The surface energy and mean nearest-neighbour distance shown here were calculated for 8 films with (010) faces with the unnamed plane-wave code at the r2SCAN level.

```
crystal	crystal structure	film	surface energy (J/m²)	mean nearest-neighbour distance (Å)
VW3(010)	Cmmm	4.4 Å	3.4	2.57
ZrHfCo4Si4(010)	C2/m	3.7 Å	2.6	2.30
TaWSi4(010)	Cmmm	12.0 Å	2.3	2.55
CN(010)	Pnnm	7.9 Å	2.2	1.40
Cu4Pd(010)	I4/m	7.3 Å	1.7	2.51
LaAs2(010)	P2_1/c	3.4 Å	0.8	2.59
Ba2ZnAsN(010)	P2_1/m	4.1 Å	0.5	2.18
GeSnSb2Te5(010)	Cm	9.3 Å	0.2	2.85
```

The largest mean nearest-neighbour distance belongs to GeSnSb2Te5(010) with 2.85 Å, the smallest mean nearest-neighbour distance to CN(010) with 1.40 Å. Knowing the surface energy of a crystal in this table says little about its mean nearest-neighbour distance.